The table below lists the electronic permittivity, mean nearest-neighbour distance and birefringence of 10 crystals of four elements, calculated with PBE in VASP 6.6.1. No calculation is involved in the mean atomic mass, which is obtained from the formula of each crystal.

| crystal | structure | electronic relative permittivity | mean nearest-neighbour distance (Å) | birefringence, extraordinary less ordinary index | mean atomic mass (u) |
|---|---|---|---|---|---|
| LaTi2TaO8 | I-4m2 | 5.3 | 1.8962 | 0.2145 | 45 |
| Hf2TiSnO8 | P-42m | 5.5 | 1.9844 | 0.1075 | 54 |
| Ba2YTaO6 | Fm-3m | 4.6 | 2.2376 | 0.0000 | 64 |
| Na2TaNbO6 | Fm-3m | 5.7 | 2.1520 | 0.0000 | 42 |
| LaLuAl2O6 | R3 | 4.2 | 1.9873 | -0.0463 | 46 |
| ScGaIn2O6 | R3 | 4.8 | 2.0484 | -0.0641 | 44 |
| ZrHf2SnO8 | I-42m | 5.2 | 2.0445 | -0.1070 | 58 |
| ScAlMgO4 | R3m | 3.7 | 1.9452 | -0.1136 | 23 |
| CdHClO | P6_3mc | 3.5 | 1.7515 | -0.1189 | 41 |
| SrNbAsO6 | P312 | 4.1 | 1.9657 | -0.3759 | 39 |

At 5.7, Na2TaNbO6 has the highest electronic permittivity in the table, and CdHClO, at 3.5, has the lowest. In most cases, a crystal with a higher electronic permittivity than another also has the higher birefringence of the two. Against this tendency, the birefringence of Na2TaNbO6 is lower than that of LaTi2TaO8, 0.0000 as opposed to 0.2145, even though Na2TaNbO6 has the higher electronic permittivity of the two (5.7 as opposed to 5.3). In the case of ZrHf2SnO8 and Ba2YTaO6, too, the expected relation does not hold. The electronic permittivity of ZrHf2SnO8 is higher (5.2 versus 4.6 for Ba2YTaO6), but the birefringence of ZrHf2SnO8 is lower (-0.1070 versus 0.0000).